### Exercise: net spin moment per atom and degree of spin polarisation near the Fermi level for crystals of three elements

We look at 20 crystals of three elements. The table gives their net spin moment per atom and degree of spin polarisation near the Fermi level. The values were calculated in SIESTA 5.4.2 with RPBE. The crystal structures were relaxed beforehand with PBEsol. The mean atomic mass was worked out from the formula. It is not a result of the calculations.

| crystal | structure | net moment per atom (μB) | degree of spin polarisation (%) | mean atomic mass (u) |
|---|---|---|---|---|
| MnSbO3 | R3m | 0.800 | 100 | 45 |
| VRuO3 | R32 | 0.197 | 90 | 40 |
| CoNiPt2 | P2/m | 0.807 | 69 | 127 |
| LaFeO3 | R-3c | 0.644 | 60 | 49 |
| Fe2CoNi | P2/m | 1.825 | 58 | 57 |
| BaTi3O6 | P4/mmm | 0.178 | 57 | 38 |
| FeNi2Pt | Pmma | 1.203 | 55 | 92 |
| FeNiPt2 | Pmmm | 1.066 | 46 | 126 |
| V2FeRu | P4/mmm | 0.318 | 41 | 65 |
| Mn2CdSi | P4/mmm | 1.163 | 40 | 63 |
| Mn2FeNi3 | Pmmm | 1.950 | 39 | 57 |
| Ta2FeRu | P4/mmm | 0.352 | 38 | 130 |
| MnInNi2 | Heusler | 1.068 | 36 | 72 |
| Nb2FeRu | P4/mmm | 0.372 | 32 | 86 |
| MnNi2Sn | Heusler | 1.024 | 25 | 73 |
| MnFePd6 | P4/mmm | 1.093 | 21 | 94 |
| VFeO3 | R32 | 1.016 | 19 | 31 |
| FeNiB | Fmmm | 0.646 | 17 | 42 |
| Zr2CrN | P6_3/mmc | 0.527 | 6 | 62 |
| YCo2Pb2 | I4/mmm | 0.288 | 1 | 124 |

In this table, knowing the mean atomic mass does not tell us much about the net spin moment per atom. On average, the net spin moment per atom is 0.310 μB for the crystals that contain ruthenium, of which there are 4. It is 0.956 μB for the rest. A similar mean atomic mass does not mean a similar net spin moment per atom. FeNiPt2 and YCo2Pb2 show this. Their mean atomic mass values are 126 u and 124 u. Their net spin moment per atom values are 1.066 μB and 0.288 μB.